Calculated minimum direct gap and effective electron mass for crystals of space group C2/m that contain oxygen

This entry records minimum direct gap and effective electron mass of 7 crystals of space group C2/m that contain oxygen. The values were calculated with PBE, using CP2K 2026.2.

```
crystal    minimum direct gap (eV)  electron mass (mₑ)
Sr2PtSO6                     2.066                0.81
Ti3GeO8                      1.323                0.76
Al4GeO8                      3.628                0.41
LaNbPb2O6                    1.975                0.35
Ga4GeO8                      1.827                0.24
In4GeO8                      1.067                0.21
SiGeSn2O8                    0.953                0.20
```

In most pairs of crystals, the one with the larger effective electron mass also had the larger minimum direct gap. Ti3GeO8 and LaNbPb2O6 did not fit the tendency. Ti3GeO8 had the larger effective electron mass, 0.76 mₑ against 0.35 mₑ, and still the smaller minimum direct gap, 1.323 eV against 1.975 eV.